Calculated values of the formation energy, density and volume per atom are given below for 18 crystals of four elements. They were obtained with PBE, using VASP. The mean atomic mass is included for comparison. It is obtained from the formula rather than from the calculations.

```
crystal	structure	mean atomic mass (u)	formation energy (eV/atom)	density (g/cm³)	volume per atom (Å³)
CsTlPb2Br6	Pmn2_1	123.11	-1.2032	5.280	38.72
Al2Ga3In5Sb10	Pm	102.74	-0.1233	5.126	33.28
RbK3Pd6Te8	C2	103.45	-0.6326	5.399	31.82
BaAg2SnSe4	I222	98.46	-0.7371	5.521	29.61
ZnCdTeSe	Ima2	96.09	-0.5297	5.389	29.61
KNaAg2Se2	Cm	72.63	-0.6267	4.369	27.61
GaInBSb3	Cm	93.44	0.2130	5.638	27.52
Ga2In2As3P	R3m	78.10	-0.2742	5.003	25.92
Mg2Cd3SeS4	R3m	59.31	-0.9195	3.848	25.59
MgZn5TeS5	P3m1	53.26	-0.7543	4.000	22.11
Ga2In2AsN3	Cm	60.75	0.0309	6.075	16.61
BaLaGaO4	I4mm	58.57	-2.6284	6.642	14.64
Al3NiPtIr	P4mm	87.82	-0.8410	10.774	13.54
Ni3PdSiGe	Pmma	63.87	-0.3778	8.409	12.61
Zr2HfTiN4	C2	58.10	-1.6629	8.434	11.44
ZrHf2TiO8	Amm2	52.01	-3.3210	7.794	11.08
Ti3Nb2VN6	Amm2	38.70	-1.3620	6.540	9.83
ZrTiNb2B8	Cmmm	34.28	-0.8836	6.088	9.35
```

The mean atomic mass and the volume per atom are broadly related in the same sense, a higher mean atomic mass usually going with a larger volume per atom. An exception is provided by Al3NiPtIr and Mg2Cd3SeS4. The mean atomic mass is higher for Al3NiPtIr, at 87.82 u compared with 59.31 u, yet the volume per atom of Al3NiPtIr is smaller, at 13.54 Å³ compared with 25.59 Å³. Among the crystals listed, CsTlPb2Br6 has the largest volume per atom, at 38.72 Å³, whereas the smallest volume per atom, 9.35 Å³, belongs to ZrTiNb2B8.